**Calculated volume per atom and formation energy: crystals with the zinc-blende structure that contain germanium**

The table below collects the volume per atom and formation energy for 11 crystals with the zinc-blende structure that contain germanium, computed with PBEsol in GPAW.

| crystal | volume per atom (Å³) | formation energy (eV/atom) |
|---|---|---|
| FeGe | 18.971 | 0.844 |
| GeC | 12.001 | 0.375 |
| GePb | 31.389 | 0.261 |
| SiGe | 21.453 | 0.026 |
| RuGe | 19.866 | 0.600 |
| CoGe | 17.575 | 0.535 |
| RhGe | 20.053 | 0.030 |
| NiGe | 18.040 | 0.311 |
| InGe | 28.397 | 0.294 |
| GeSn | 28.512 | 0.025 |
| GeTe | 36.266 | 0.248 |

On the whole, formation energy and volume per atom pull in opposite directions, in the sense that crystals whose formation energy is higher mostly have a smaller volume per atom. One exception is FeGe against GeC: FeGe has the higher formation energy (0.844 eV/atom against 0.375 eV/atom), yet its volume per atom is larger, 18.971 Å³ against 12.001 Å³. Next, GePb and SiGe give us one more exception. Even though GePb has the higher formation energy (0.261 eV/atom, compared with 0.026 eV/atom for SiGe), the volume per atom of GePb is larger, at 31.389 Å³ against 21.453 Å³. If we look down the volume per atom column, GeTe has the largest volume per atom, 36.266 Å³, while GeC has the smallest volume per atom, 12.001 Å³.